For this report I calculated the mean nearest-neighbour distance, minimum optical phonon frequency and maximum zone-centre phonon frequency without LO shift of 7 crystals of space group P3m1, using LDA in SIESTA 5.4.2, and the results are gathered in the table below.

```
crystal   mean nearest-neighbour distance (Å)  min. optical phonon at Γ (cm⁻¹)  max. phonon at Γ, no LO shift (cm⁻¹)
Ga2SiTe                                2.4696                            42.63                                 384.3
Zn2PBr                                 2.3408                            38.79                                 377.7
Ga3As2P                                2.3915                            56.38                                 363.6
CdZnS2                                 2.3604                            52.35                                 340.5
Sn4Se5S3                               2.7560                           −38.80                                 293.6
W2Te3Se                                2.6605                            28.48                                 277.2
ScGaSb2                                2.6846                            23.39                                 236.9
```

The mean nearest-neighbour distance is largest for Sn4Se5S3, at 2.7560 Å, and smallest for Zn2PBr, at 2.3408 Å. There is a general tendency for the minimum optical phonon frequency to be lower where the mean nearest-neighbour distance is larger. Ga3As2P goes against this. Its mean nearest-neighbour distance is larger than that of Zn2PBr (2.3915 Å against 2.3408 Å), yet its minimum optical phonon frequency is higher (56.38 cm⁻¹ against 38.79 cm⁻¹). Negative values in this table should be read as imaginary phonon frequencies. Where one appears, the structure is not stable in the form considered.